Computed maximum gap near the Fermi level and change in volume per atom for point defects in crystals that contain sulfur

The table below collects the maximum gap near the Fermi level and change in volume per atom for 11 point defects in crystals that contain sulfur, computed with PBEsol in VASP.

| crystal | crystal structure | defect | max. gap near the Fermi level (eV) | change in volume (%) |
|---|---|---|---|---|
| Na6S5O | P3 | Sr-doped, cell of 36 atoms | 0.263 | 0.2 |
| MgAl2Se2S2 | I4_1md | 12.5% Cl | 1.614 | 1.0 |
| Al2CS | R3m | 14.3% As | 0.998 | 1.3 |
| Na2Cd3S4 | P-43m | Sr-doped, cell of 36 atoms | 1.297 | 2.7 |
| NaS | Cmcm | 6.25% Ca, +1.5% biaxial strain in the (11-20) plane | 0.959 | -0.4 |
| Zn8Se3S5 | P3m1 | 6.67% P | 1.306 | 0.0 |
| Cd2SeS | P-4m2 | As-doped, cell of 24 atoms | 0.337 | -0.3 |
| Cd6SeS5 | Cm | 10% As | 0.619 | 0.9 |
| Zn3P2S8 | P-4n2 | Al-doped, cell of 26 atoms | 1.944 | -0.4 |
| Al2CdS4 | spinel | Bi-doped, cell of 28 atoms | 1.028 | 2.9 |
| CdS | zinc blende | Pb-doped, cell of 32 atoms | 0.913 | 2.1 |

As for change in volume per atom and maximum gap near the Fermi level, I can't see a clear link between them in these numbers. The 5 crystals that contain cadmium have a mean change in volume per atom of 1.7 %, and the rest a mean of 0.3 %.